We ran PBE+D3 calculations in CP2K for 14 crystals that contain nitrogen. The table shows the resulting formation energy, volume per atom and band gap. Keep in mind that some of these crystals exist only on paper. Calculations like these cannot tell whether all of them can be made.

```
crystal             formation energy (eV/atom)  volume per atom (Å³)  band gap (eV)
Al2In4As3N3 (Pmm2)                       −0.16                  19.6            0.0
GaIn3N4 (P-43m)                          −0.09                  14.9            0.0
Zn4SbBr2N (I-4m2)                        −0.07                  19.9            0.0
Ga3InN4 (Amm2)                           −0.37                  12.8            0.7
MgAl2N2 (R-3m)                           −1.00                  11.3            0.6
Al5GaAs2N4 (P31m)                        −0.73                  14.2            0.2
Cd4SbBr2N (I-4m2)                        −0.07                  24.3            0.0
Ga4In2AsN5 (Cm)                          −0.19                  14.8            0.0
AlGaPN (P3m1)                            −0.44                  15.8            0.0
Li7Au2N3 (R-3m)                          −0.37                  11.4            0.2
MgSiN2 (Pna2_1)                          −1.27                  10.8            4.0
MgGa2N2 (R-3m)                           −0.57                  11.9            1.5
AlGaSbN (R3m)                             0.01                  19.3            0.0
GaN (zinc blende)                        −0.57                  11.7            1.6
```

The volume per atom spans from 10.8 Å³ for MgSiN2 to 24.3 Å³ for Cd4SbBr2N. Crystals with a larger volume per atom tend to have a smaller band gap.

Not all crystals follow it. Ga3InN4 has a larger volume per atom than Li7Au2N3, 12.8 Å³ versus 11.4 Å³. Its band gap, however, is larger: 0.7 eV versus 0.2 eV. Split the table into two groups. The 3 crystals that contain antimony have a mean volume per atom of 21.2 Å³. The rest have a mean of 13.6 Å³.